Crystals that contain palladium compared by maximum zone-centre phonon frequency without LO shift and density

Using UPET, the maximum zone-centre phonon frequency without LO shift and density of 10 crystals that contain palladium were calculated with PET-OMAD-S. The results are set out in the table below. The column for mean atomic mass is included for comparison. It is fixed by the formula rather than obtained from the calculations.

| crystal | structure | max. phonon at Γ, no LO shift (cm⁻¹) | mean atomic mass (u) | density (g/cm³) |
|---|---|---|---|---|
| Cs2PdCl6 | Fm-3m | 334.8 | 64.99 | 3.69 |
| PdSeS | Pca2_1 | 368.7 | 72.48 | 6.09 |
| VPdGe | P4/nmm | 291.8 | 76.66 | 8.84 |
| LiPd2As | Heusler | 375.7 | 73.68 | 8.86 |
| LiCuPd2 | Heusler | 389.3 | 70.83 | 9.14 |
| In3Pd2 | P-3m1 | 185.0 | 111.46 | 9.43 |
| SrPd5 | P6/mmm | 254.2 | 103.29 | 9.49 |
| InCuAgPd | P3m1 | 214.5 | 98.16 | 10.09 |
| YPd3 | Cu3Au type | 191.9 | 102.04 | 10.16 |
| AuPdSn | I4/mmm | 165.9 | 140.70 | 12.67 |

Of all the crystals listed, LiCuPd2 has the highest maximum zone-centre phonon frequency without LO shift (389.3 cm⁻¹) and AuPdSn the lowest (165.9 cm⁻¹). Crystals with a higher mean atomic mass mostly have a lower maximum zone-centre phonon frequency without LO shift. Not every pair fits, however. For LiPd2As and Cs2PdCl6 the mean atomic mass is 73.68 u and 64.99 u, and the maximum zone-centre phonon frequency without LO shift is 375.7 cm⁻¹ and 334.8 cm⁻¹, so the higher mean atomic mass here goes with the higher maximum zone-centre phonon frequency without LO shift.